We consider 9 crystals of space group C2. Their mean nearest-neighbour distance and band gap, given in the table, are results of r2SCAN+rVV10 calculations carried out in VASP 6.6.1. The mean atomic mass requires no calculation of the kind described above, since it is fixed by the formula.

| crystal | mean nearest-neighbour distance (Å) | mean atomic mass (u) | band gap (eV) |
|---|---|---|---|
| TaNb3P4 | 2.537 | 72.95 | 0.00 |
| Si2SnO6 | 1.653 | 30.10 | 4.03 |
| Hg3SeS2 | 2.418 | 124.14 | 1.28 |
| Ti2MoSn2Se10 | 2.575 | 81.25 | 0.00 |
| AgMoP2Se6 | 2.311 | 73.96 | 0.93 |
| CrAgP2Se6 | 2.302 | 69.56 | 0.77 |
| AgWP2Se6 | 2.298 | 82.75 | 0.00 |
| Si2GeO6 | 1.631 | 24.98 | 5.49 |
| MgGeSn2N4 | 2.013 | 48.80 | 1.10 |

Averaged over the 5 crystals that contain selenium, the band gap is 0.60 eV. For the remaining crystals the mean is 2.66 eV. In most cases, the crystals whose mean nearest-neighbour distance is larger are those whose band gap is smaller. One exception is Hg3SeS2. Its mean nearest-neighbour distance of 2.418 Å exceeds the 2.298 Å of AgWP2Se6, while its band gap, at 1.28 eV, is larger than that of AgWP2Se6, at 0.00 eV.